Here we collect 9 crystals of space group Imma that contain sulfur. For each, the mean nearest-neighbour distance, bulk modulus and lattice parameter c were calculated with MACE-MPA-0, using MACE.

| crystal | mean nearest-neighbour distance (Å) | bulk modulus (GPa) | c (Å) |
|---|---|---|---|
| MnFeCoS4 | 2.19 | 86.4 | 9.4478 |
| MnCoNiS4 | 2.21 | 107.6 | 9.4979 |
| LiTaGaS4 | 2.43 | 51.1 | 11.0284 |
| MgZnGeS4 | 2.44 | 66.8 | 10.5694 |
| ZrCrAgS4 | 2.47 | 77.3 | 10.4258 |
| TiSnS4 | 2.48 | 46.0 | 10.3290 |
| HfSnS4 | 2.57 | 42.5 | 10.6778 |
| ZrSnS4 | 2.58 | 39.6 | 10.7123 |
| Sr3SiS | 2.96 | 28.6 | 7.7018 |

Crystals with a larger mean nearest-neighbour distance mostly have a lower bulk modulus, although this is a tendency rather than a strict rule. Not every pair follows this. Although ZrCrAgS4 has a larger mean nearest-neighbour distance than LiTaGaS4 (2.47 Å against 2.43 Å), its bulk modulus is higher (77.3 GPa against 51.1 GPa). If we separate out the 3 crystals that contain tin, their bulk modulus averages 42.7 GPa. For the rest, the average is 69.6 GPa.

A word of caution: such calculations say nothing about whether all of these crystals can be made, and some of them exist only on paper.